The table lists the densities of states near the Fermi level of 7 crystals that contain chromium, calculated with RPBE in VASP 6.6.1. Before these calculations, the structures were relaxed with PBEsol. Unlike the other columns, the mean atomic mass is not calculated but taken from the formula.

```json
[
  {"crystal": "CrFe2", "structure": "P-3m1", "mean atomic mass (u)": 54.6, "DOS within 0.2 eV of the Fermi level (states/eV per atom)": 0.98},
  {"crystal": "CrAl8Mo", "structure": "C2/m", "mean atomic mass (u)": 36.4, "DOS within 0.2 eV of the Fermi level (states/eV per atom)": 0.38},
  {"crystal": "HfTiCrN3", "structure": "I4mm", "mean atomic mass (u)": 53.4, "DOS within 0.2 eV of the Fermi level (states/eV per atom)": 0.37},
  {"crystal": "Cr2Al", "structure": "I4/mmm", "mean atomic mass (u)": 43.7, "DOS within 0.2 eV of the Fermi level (states/eV per atom)": 0.85},
  {"crystal": "CrMoB8", "structure": "C2/m", "mean atomic mass (u)": 23.4, "DOS within 0.2 eV of the Fermi level (states/eV per atom)": 0.10},
  {"crystal": "CrAlF5", "structure": "Immm", "mean atomic mass (u)": 24.9, "DOS within 0.2 eV of the Fermi level (states/eV per atom)": 0.13},
  {"crystal": "CrInF5", "structure": "Immm", "mean atomic mass (u)": 37.4, "DOS within 0.2 eV of the Fermi level (states/eV per atom)": 0.11}
]
```

In general, the mean atomic mass is higher where the density of states near the Fermi level is higher. The tendency does not hold for CrAl8Mo and HfTiCrN3. Although CrAl8Mo has a higher density of states near the Fermi level, 0.38 states/eV per atom against 0.37 states/eV per atom, its mean atomic mass of 36.4 u is lower than the 53.4 u of HfTiCrN3. CrFe2 has the highest density of states near the Fermi level in the set, 0.98 states/eV per atom, while CrMoB8 has the lowest density of states near the Fermi level, 0.10 states/eV per atom.